**Computed density, shear modulus and lattice parameter b of crystals of space group Pm that contain germanium**

This table lists the density, shear modulus and lattice parameter b of 17 crystals of space group Pm that contain germanium. All values were calculated with PET-OMat-S in UPET.

```
crystal          density (g/cm³)  shear modulus (GPa)   b (Å)
VCo8Si2Ge                    8.2                96.03  3.7513
Zr4Pd3PtSi3Ge                8.5                80.95  3.9521
Pd4Ir4Si7Ge                 10.1                73.24  3.5244
Ni2Pd2Ir4Si5Ge3             10.3                67.99  3.4589
Ni3PdIr4Si5Ge3              10.2                67.60  3.5006
CoNi2RuGe4                   8.5                65.93  3.2099
VPtSiGe                      9.4                63.85  3.3024
Ti3CoSi3Ge                   5.1                61.19  3.6476
Co2NiPtGe4                   9.6                57.52  3.4981
Ti4Nb4Si5Ge3                 6.0                53.29  3.5524
SiGe                         3.8                52.16  3.9619
VNi3Si3Ge                    6.1                51.22  2.9884
Co2Pt2SiGe                  12.7                48.33  3.8168
NiPd3Ge4                     8.7                43.20  3.5383
Pd4Ir2SiGe2                 11.9                41.69  3.7547
HfGe5N8                      5.8                41.07  3.1673
Ni4PtGe3                    10.1                23.01  3.9082
```

Of all crystals here, SiGe has the largest lattice parameter b: 3.9619 Å. VNi3Si3Ge has the smallest lattice parameter b: 2.9884 Å. There is no clear link between the shear modulus and the lattice parameter b here. Compare SiGe with VNi3Si3Ge. The shear modulus is almost equal (52.16 GPa and 51.22 GPa). The lattice parameter b is not: 3.9619 Å for SiGe, 2.9884 Å for VNi3Si3Ge.